## Densities of states near the Fermi level of crystals that contain scandium

This table brings together 9 crystals that contain scandium and their densities of states near the Fermi level. The numbers come from r2SCAN calculations run in Quantum ESPRESSO. The crystal structures had been relaxed beforehand with PBEsol. The mean atomic mass is not a result of the calculations. It follows directly from the formula.

\begin{tabular}{lrrr}
\hline
crystal & structure & DOS within 0.2 eV of the Fermi level (states/eV per atom) & mean atomic mass (u) \\
\hline
Sc2CO & P-6m2 & 0.0 & 29.48 \\
ScNiO3 & P4mm & 0.3 & 30.33 \\
Sc2PCl3 & P4/mmm & 0.3 & 37.87 \\
ScVSi2 & Pmc2\_1 & 0.3 & 38.02 \\
ScTaB2 & Pmn2\_1 & 0.5 & 61.88 \\
ScCrMo2 & P2/m & 1.0 & 72.21 \\
ScTaNb2Mn2 & Imm2 & 0.6 & 86.93 \\
ScZrTaV & Pmm2 & 1.0 & 92.02 \\
ScAlCdPt & F-43m & 0.4 & 94.86 \\
\hline
\end{tabular}

If we split the table, the 3 crystals that contain tantalum come to a mean density of states near the Fermi level of 0.7 states/eV per atom, against 0.4 states/eV per atom for all others. The mean atomic mass and the density of states near the Fermi level mostly go up together in this table: a higher mean atomic mass usually comes with a higher density of states near the Fermi level. Not every crystal fits, though. ScAlCdPt has a higher mean atomic mass than ScCrMo2 (94.86 u against 72.21 u), yet a lower density of states near the Fermi level (0.4 states/eV per atom against 1.0 states/eV per atom).